Listed below are 7 crystals that contain platinum together with their net spin moment per atom and volume per atom. These values were obtained from calculations with PBE+U performed in VASP 6.6.1.

| crystal | net moment per atom (μB) | volume per atom (Å³) |
|---|---|---|
| CaGd3Pt2Si6 (P6/mmm) | 1.84 | 26.9 |
| CsNiPtF6 (Imma) | 0.19 | 17.2 |
| EuPtCl4 (Pbcn) | 1.17 | 25.9 |
| EuPt2Ge (Pnma) | 1.75 | 19.9 |
| FePtRu2O6 (Cmmm) | 0.00 | 11.6 |
| Gd2Pt2Ge (Fdd2) | 2.98 | 21.4 |
| EuAl9Pt (P6_3/mmc) | 0.65 | 18.9 |

The largest net spin moment per atom in the table was found for Gd2Pt2Ge (2.98 μB), the smallest for FePtRu2O6 (0.00 μB). On the whole, the net spin moment per atom increased with the volume per atom, so that crystals with a larger volume per atom mostly had a larger net spin moment per atom. An exception to this tendency was CaGd3Pt2Si6: its volume per atom was larger than that of Gd2Pt2Ge (26.9 Å³ against 21.4 Å³), yet its net spin moment per atom was smaller (1.84 μB against 2.98 μB).